Results for crystals of space group Amm2: minimum direct gaps

Using Quantum ESPRESSO 7.5 with rev-vdW-DF2, I obtained the minimum direct gaps of 11 crystals of space group Amm2, listed in the table below. The column with the mean atomic mass is determined by the formula of each crystal rather than by the calculations. Some of the crystals considered here exist only on paper, and these calculations do not establish whether they can be made.

```
crystal     mean atomic mass (u)  minimum direct gap (eV)
CrMoO6                      30.5                      2.0
In2IBr                     109.1                      1.2
HgSbI2N                    118.0                      1.4
HgAsI2N                    108.7                      1.2
KInBrCl                     67.3                      2.1
HgPI2N                      99.9                      1.2
KInH2O2                     31.3                      1.3
MgPb5Se2S4                 112.2                      0.9
B2PN                        16.7                      1.0
InTlH2O2                    58.9                      0.2
InB2N3                      29.7                      0.2
```

The minimum direct gaps show no clear dependence on the mean atomic masses in this table.